The table lists the mean nearest-neighbour distance and band gap of 12 crystals of space group P6_3/mmc. I calculated all values with vdW-DF3-opt2 in Quantum ESPRESSO.

```
crystal  mean nearest-neighbour distance (Å)  band gap (eV)
Ti2In                                   2.76            0.0
Ti2Al                                   2.66            0.0
GaInSe3                                 2.60            0.0
GaInS3                                  2.46            0.0
WS2                                     2.42            0.9
MoS2                                    2.41            0.8
InAgO2                                  2.11            0.3
ScAgO2                                  2.09            2.2
W2N3                                    2.06            0.0
GaInO3                                  2.00            1.4
AlAgO2                                  1.98            1.5
BN                                      1.45            4.1
```

Crystals with a larger mean nearest-neighbour distance mostly have a smaller band gap. The tendency does not hold for WS2 and W2N3. With 2.42 Å against 2.06 Å, WS2 has the larger mean nearest-neighbour distance, but its band gap, 0.9 eV, is larger than that of W2N3, 0.0 eV. ScAgO2 and GaInO3 likewise do not follow the tendency. With 2.09 Å against 2.00 Å, ScAgO2 has the larger mean nearest-neighbour distance, while its band gap, 2.2 eV, is larger than the 1.4 eV of GaInO3. InAgO2 and ScAgO2 have nearly the same mean nearest-neighbour distance (2.11 Å and 2.09 Å) but clearly different values of the band gap (0.3 eV and 2.2 eV).